Table of crystals that contain chlorine with their computed maximum atomic spin moments

For 7 crystals that contain chlorine we calculated the maximum atomic spin moments with rSCAN in VASP 6.6.1, and the table collects the results. The geometry of each crystal comes from an earlier relaxation with PBE. The column with the mean atomic mass needs no calculation at all. You can read it off the formula.

| crystal | structure | mean atomic mass (u) | max. spin moment of an atom (μB) |
|---|---|---|---|
| CrCoCl2F2 | Cmmm | 36.6 | 3.4 |
| MnCoCl2F2 | Cmmm | 37.1 | 4.5 |
| FeCoCl2F2 | Cmmm | 37.3 | 3.6 |
| CoNiCl2F2 | Cmmm | 37.8 | 2.7 |
| LaCeCl6 | P-6 | 61.5 | 1.0 |
| PrClO | P4/nmm | 64.1 | 1.9 |
| DyBi2ClO4 | P4/mmm | 85.0 | 4.8 |

The maximum atomic spin moment spans from 1.0 μB for LaCeCl6 up to 4.8 μB for DyBi2ClO4. In this table there is no clear connection between the maximum atomic spin moment and the mean atomic mass.